Calculated elastic constant C11, Young's modulus and transverse speed of sound of crystals that contain phosphorus

The table lists the calculated elastic constant C11, Young's modulus and transverse speed of sound of 15 crystals that contain phosphorus, obtained with PET-OMAD-S in UPET 0.3.1. The column for mean atomic mass reflects the formula alone, not the calculations.

| crystal | C11 (GPa) | mean atomic mass (u) | Young's modulus (GPa) | transverse speed of sound (km/s) |
|---|---|---|---|---|
| AlPS4 (I-4) | 44.0 | 31 | 39 | 2.59 |
| GaPO4 (I-4) | 56.4 | 27 | 51 | 2.71 |
| Na2InCuP2 (P-4m2) | 89.0 | 48 | 56 | 2.31 |
| Ca2PBr (R-3m) | 77.6 | 48 | 57 | 2.76 |
| Al3Ga3Sb5P (P3m1) | 92.5 | 77 | 70 | 2.40 |
| Al3In3PN5 (P3m1) | 159.9 | 44 | 70 | 2.19 |
| Al3SbAsP (P3m1) | 108.8 | 51 | 84 | 3.03 |
| Al6As5P (P3m1) | 126.9 | 47 | 95 | 3.26 |
| Al2Ga4As3P3 (P3m1) | 129.2 | 54 | 100 | 3.06 |
| Ga3AsP2 (I-4m2) | 138.0 | 58 | 107 | 3.05 |
| Ga3InB2P6 (P3m1) | 148.5 | 44 | 125 | 3.44 |
| TiP (rock salt) | 328.5 | 39 | 193 | 4.15 |
| InB3P4 (I-42m) | 217.7 | 34 | 207 | 4.62 |
| NbVPC (R3m) | 327.6 | 47 | 244 | 3.84 |
| WP (I4_1md) | 367.3 | 107 | 259 | 2.80 |

Among these crystals the Young's modulus is highest for WP (259 GPa) and lowest for AlPS4 (39 GPa). A higher Young's modulus tends to go with a higher elastic constant C11.

Al2Ga4As3P3 departs from this: its Young's modulus is higher than that of Al3In3PN5 (100 GPa against 70 GPa), yet its elastic constant C11 is lower (129.2 GPa against 159.9 GPa). Averaged over the 6 crystals that contain aluminium, the Young's modulus is 76 GPa, compared with 144 GPa for the rest.